# Density, mean nearest-neighbour distance, Young's modulus and elastic constant C33 across crystals of three elements

Calculated density, mean nearest-neighbour distance, Young's modulus and elastic constant C33 for 15 crystals of three elements follow. Method: SevenNet-0, program: SevenNet 0.13.0.

```
crystal           density (g/cm³)  mean nearest-neighbour distance (Å)  Young's modulus (GPa)  C33 (GPa)
TaNbN2 (P-62m)               11.4                                2.239                    394     758.43
TiTaMo (I4mm)                10.7                                2.771                     90     237.40
Co6Ag5Ru3 (P3m1)             10.0                                2.580                    106     226.04
Nb2Co3Mo (R-3m)               9.2                                2.588                    163     295.22
CoNi2Sn6 (P-3m1)              8.0                                2.691                     56     104.64
TaNb2P3 (P-3m1)               7.8                                2.531                     57     193.15
TiNbN2 (P-6m2)                6.7                                2.182                    370     693.48
TiTl2F6 (P-3m1)               6.0                                2.144                     19      32.44
LiRuN (P6_3mc)                5.3                                2.096                     34      30.07
Y3AlO6 (R3)                   5.0                                2.058                    169     168.29
ZnSiSb2 (P3m1)                4.9                                2.603                     25      84.53
HfSi5C6 (P3m1)                4.8                                1.907                    212     396.56
MoTeO6 (P4/mmm)               4.7                                1.912                    265     494.98
Sr2ClF3 (R3m)                 3.6                                2.535                     51      52.75
LiGaS2 (R3m)                  2.8                                2.274                     36      40.88
```

Young's modulus and elastic constant C33 tend to rise together: where Young's modulus is higher, elastic constant C33 is usually higher. Y3AlO6 and TiTaMo go against this tendency. Y3AlO6 has the higher Young's modulus (169 GPa against 90 GPa), yet its elastic constant C33 is lower: 168.29 GPa against 237.40 GPa.